### Comparing shear modulus and bulk modulus in crystals of space group Pm-3m

What the table holds is the shear modulus and bulk modulus of 13 crystals of space group Pm-3m, and every value comes from a PBE calculation run in VASP.

| crystal | shear modulus (GPa) | bulk modulus (GPa) |
|---|---|---|
| BaCa3S | 8.48 | 22.65 |
| K8Se3S | 8.69 | 16.42 |
| Bi | 16.81 | 46.34 |
| Ba4Se3S | 21.91 | 37.22 |
| SrPb3Se4 | 25.58 | 45.97 |
| Sn4Se3S | 28.74 | 51.40 |
| Y4PTe3 | 32.26 | 67.92 |
| Ti3TlN | 36.87 | 152.30 |
| Ca4S3O | 43.97 | 62.51 |
| PdCu3N | 59.71 | 160.59 |
| Y4P3N | 66.71 | 93.44 |
| Yb4SO3 | 69.29 | 95.77 |
| Sc3TiN4 | 170.53 | 216.83 |

If we look down the bulk modulus column, Sc3TiN4 has the highest bulk modulus, 216.83 GPa, while K8Se3S has the lowest bulk modulus, 16.42 GPa. On the whole, bulk modulus and shear modulus go up together, in the sense that crystals whose bulk modulus is higher mostly have a higher shear modulus. Not every pair fits. With 152.30 GPa, Ti3TlN has a higher bulk modulus than Y4P3N (93.44 GPa), and still its shear modulus of 36.87 GPa is lower than that of Y4P3N, 66.71 GPa. If we take just the 4 crystals that contain nitrogen, their bulk modulus averages 155.79 GPa, against 49.58 GPa for the other crystals.